Computed effective hole mass and minimum direct gap of crystals that contain hydrogen

For 7 crystals that contain hydrogen, we calculated the effective hole mass and minimum direct gap with GLLB-SC, using GPAW. The results are given below. The geometries entering these calculations had been relaxed with PBE. The mean atomic mass follows from the formula alone and does not depend on the calculations.

| crystal | structure | hole mass (mₑ) | mean atomic mass (u) | minimum direct gap (eV) |
|---|---|---|---|---|
| BaTiH2S2 | Pmm2 | 0.376 | 42 | 1.3 |
| BaTiH2Se2 | Pmm2 | 0.421 | 58 | 1.2 |
| KNaTe2H2 | Pm | 0.833 | 53 | 4.5 |
| ZnSnH6 | Imma | 0.468 | 24 | 2.2 |
| BaTiTe2H2 | Pmm2 | 0.359 | 74 | 0.6 |
| ZnGeH6 | Imma | 0.464 | 18 | 2.4 |
| AlTlH4 | I4/mcm | 0.515 | 39 | 1.3 |

The largest effective hole mass in the set belongs to KNaTe2H2, at 0.833 mₑ, while BaTiTe2H2 has the smallest effective hole mass, at 0.359 mₑ. Where the minimum direct gap is larger, the effective hole mass is usually larger too. Compared with AlTlH4, ZnGeH6 has a larger minimum direct gap (2.4 eV against 1.3 eV) but a smaller effective hole mass (0.464 mₑ against 0.515 mₑ), contrary to the trend. The mean effective hole mass is 0.385 mₑ among the 3 crystals that contain titanium and 0.570 mₑ among the rest.